Calculation of density of states near the Fermi level and Fermi velocity for crystals that contain copper

The density of states near the Fermi level and Fermi velocity of 16 crystals that contain copper have been calculated with WC, using FLEUR MaX-R8.1. The results are collected in the following table. The structures used here had been relaxed beforehand with PBEsol. The values of mean atomic mass were obtained from the formula, not from the calculations.

```json
[
  {"crystal": "AlCu", "structure": "CsCl type", "DOS within 0.2 eV of the Fermi level (states/eV per atom)": 0.317, "mean Fermi velocity (×10⁵ m/s)": 8.97, "mean atomic mass (u)": 45.26},
  {"crystal": "AlCoCu2", "structure": "R-3m", "DOS within 0.2 eV of the Fermi level (states/eV per atom)": 0.628, "mean Fermi velocity (×10⁵ m/s)": 3.71, "mean atomic mass (u)": 53.25},
  {"crystal": "GaCoCu2", "structure": "P4mm", "DOS within 0.2 eV of the Fermi level (states/eV per atom)": 0.524, "mean Fermi velocity (×10⁵ m/s)": 3.81, "mean atomic mass (u)": 63.94},
  {"crystal": "CoCuPt", "structure": "P3m1", "DOS within 0.2 eV of the Fermi level (states/eV per atom)": 0.917, "mean Fermi velocity (×10⁵ m/s)": 3.73, "mean atomic mass (u)": 105.85},
  {"crystal": "CuHgPt2", "structure": "Heusler", "DOS within 0.2 eV of the Fermi level (states/eV per atom)": 0.255, "mean Fermi velocity (×10⁵ m/s)": 7.74, "mean atomic mass (u)": 163.57},
  {"crystal": "TiCu", "structure": "P4/mmm", "DOS within 0.2 eV of the Fermi level (states/eV per atom)": 1.128, "mean Fermi velocity (×10⁵ m/s)": 4.06, "mean atomic mass (u)": 55.71},
  {"crystal": "AlCuPt", "structure": "P3m1", "DOS within 0.2 eV of the Fermi level (states/eV per atom)": 0.453, "mean Fermi velocity (×10⁵ m/s)": 6.85, "mean atomic mass (u)": 95.20},
  {"crystal": "CoCu", "structure": "P3m1", "DOS within 0.2 eV of the Fermi level (states/eV per atom)": 0.593, "mean Fermi velocity (×10⁵ m/s)": 4.32, "mean atomic mass (u)": 61.24},
  {"crystal": "AlCu2Ag", "structure": "P4mm", "DOS within 0.2 eV of the Fermi level (states/eV per atom)": 0.266, "mean Fermi velocity (×10⁵ m/s)": 10.99, "mean atomic mass (u)": 65.49},
  {"crystal": "CoCuAgSn", "structure": "F-43m", "DOS within 0.2 eV of the Fermi level (states/eV per atom)": 0.694, "mean Fermi velocity (×10⁵ m/s)": 4.58, "mean atomic mass (u)": 87.26},
  {"crystal": "NiCu3", "structure": "I4/mmm", "DOS within 0.2 eV of the Fermi level (states/eV per atom)": 0.465, "mean Fermi velocity (×10⁵ m/s)": 5.54, "mean atomic mass (u)": 62.33},
  {"crystal": "InCuPd2", "structure": "P3m1", "DOS within 0.2 eV of the Fermi level (states/eV per atom)": 0.473, "mean Fermi velocity (×10⁵ m/s)": 5.53, "mean atomic mass (u)": 97.80},
  {"crystal": "Cu3Pt", "structure": "P-6m2", "DOS within 0.2 eV of the Fermi level (states/eV per atom)": 0.347, "mean Fermi velocity (×10⁵ m/s)": 8.38, "mean atomic mass (u)": 96.43},
  {"crystal": "Al3Cu", "structure": "I4/mmm", "DOS within 0.2 eV of the Fermi level (states/eV per atom)": 0.338, "mean Fermi velocity (×10⁵ m/s)": 12.70, "mean atomic mass (u)": 36.12},
  {"crystal": "CuAg2Sn", "structure": "Heusler", "DOS within 0.2 eV of the Fermi level (states/eV per atom)": 0.214, "mean Fermi velocity (×10⁵ m/s)": 11.95, "mean atomic mass (u)": 99.50},
  {"crystal": "LiCu2", "structure": "CdI2 type", "DOS within 0.2 eV of the Fermi level (states/eV per atom)": 0.289, "mean Fermi velocity (×10⁵ m/s)": 9.39, "mean atomic mass (u)": 44.68}
]
```

Crystals with a higher density of states near the Fermi level tend to have a lower Fermi velocity. This tendency is not followed by Al3Cu and CuHgPt2. Although Al3Cu has the higher density of states near the Fermi level (0.338 states/eV per atom, compared with 0.255 states/eV per atom for CuHgPt2), its Fermi velocity of 12.70 ×10⁵ m/s is higher than the 7.74 ×10⁵ m/s of CuHgPt2. For TiCu a density of states near the Fermi level of 1.128 states/eV per atom was obtained, the highest in the set, and for CuAg2Sn one of 0.214 states/eV per atom, the lowest. A mean density of states near the Fermi level of 0.671 states/eV per atom is found for the 5 crystals that contain cobalt, compared with 0.413 states/eV per atom for the rest.